Calculations with PBE, run in the unnamed plane-wave code, provide the density and volume per atom of the 18 crystals that contain aluminium listed below. Unlike the other columns, the mean atomic mass is determined by the formula alone and was not calculated.

| crystal | structure | density (g/cm³) | mean atomic mass (u) | volume per atom (Å³) |
|---|---|---|---|---|
| Al2CuB6 | R-3m | 3.93 | 20.3 | 8.56 |
| ZrAl4C4 | P-3m1 | 3.82 | 27.5 | 11.94 |
| Al4Co | P-1 | 3.81 | 33.4 | 14.55 |
| LaTiAl2O6 | R32 | 5.35 | 33.7 | 10.46 |
| ZnAlInO4 | R3m | 5.55 | 38.7 | 11.59 |
| Al9Ru2 | P2_1/c | 4.07 | 40.5 | 16.50 |
| Y2AlN3 | Immm | 5.30 | 41.1 | 12.90 |
| YAlIn2N4 | Cmmm | 6.78 | 50.2 | 12.29 |
| Al2In4P3N3 | Cm | 4.76 | 54.0 | 18.83 |
| GaAl3As4 | R3m | 3.97 | 56.3 | 23.55 |
| Al2In2AsP3 | Fmm2 | 3.89 | 56.4 | 24.12 |
| Al9Ir2 | P2_1/c | 5.76 | 57.0 | 16.43 |
| AlGaSbN | P3m1 | 5.12 | 58.1 | 18.85 |
| Al2Ga3As5 | R3m | 4.48 | 63.8 | 23.62 |
| TiTaAlC | P6_3mc | 7.85 | 67.0 | 14.17 |
| AlGa5Sb2As4 | P1 | 4.96 | 76.6 | 25.65 |
| Al2Os | I4/mmm | 9.60 | 81.4 | 14.09 |
| AlGa2In3Te4S4 | Pm | 4.90 | 82.1 | 27.82 |

As a rule, those crystals whose mean atomic mass is higher also have a volume per atom that is larger. Not every crystal fits. Al2Os has a higher mean atomic mass than GaAl3As4 (81.4 u against 56.3 u), but a smaller volume per atom (14.09 Å³ against 23.55 Å³).

The 5 crystals that contain gallium have a mean volume per atom of 23.90 Å³, compared with 14.34 Å³ for the others. Of all the entries, AlGa2In3Te4S4 shows the largest volume per atom (27.82 Å³) and Al2CuB6 the smallest (8.56 Å³). For Al2Os the mean atomic mass is 81.4 u and for AlGa2In3Te4S4 it is 82.1 u, nearly the same value, but the volume per atom is 14.09 Å³ for the former and 27.82 Å³ for the latter.